Here we look at 6 films that contain iodine. Their surface energy, density of states near the Fermi level and work function, given in the table, come from calculations with PBE carried out in GPAW 26.7.0.

| crystal | crystal structure | film | surface energy (J/m²) | DOS within 0.2 eV of the Fermi level (states/eV per atom) | work function (eV) |
|---|---|---|---|---|---|
| ScCu2IN2(100) | I-4m2 | 8.1 Å | 0.538 | 0.45 | 5.0 |
| MgHf2IN3(110) | P4/mmm | 11.2 Å | 0.495 | 0.29 | 4.8 |
| Ni2AsI(11-20) | P-6m2 | 5.6 Å | 0.267 | 0.69 | 4.7 |
| PdPtSbI(11-20) | P3m1 | 4.2 Å | 0.260 | 0.65 | 4.4 |
| SrLaI4(001) | C2/c | 9.3 Å | 0.278 | 0.72 | 2.5 |
| Ni2PI(100) | Pmn2_1 | 7.0 Å | 0.089 | 0.70 | 4.4 |

- The density of states near the Fermi level is highest for SrLaI4(001), at 0.72 states/eV per atom, and lowest for MgHf2IN3(110), at 0.29 states/eV per atom.
- Broadly speaking, the crystals with a larger work function are those with a lower density of states near the Fermi level, though the link is a tendency rather than a rule.
- ScCu2IN2(100) and MgHf2IN3(110) go against this tendency. ScCu2IN2(100) has the larger work function (5.0 eV against 4.8 eV), yet its density of states near the Fermi level is higher: 0.45 states/eV per atom against 0.29 states/eV per atom.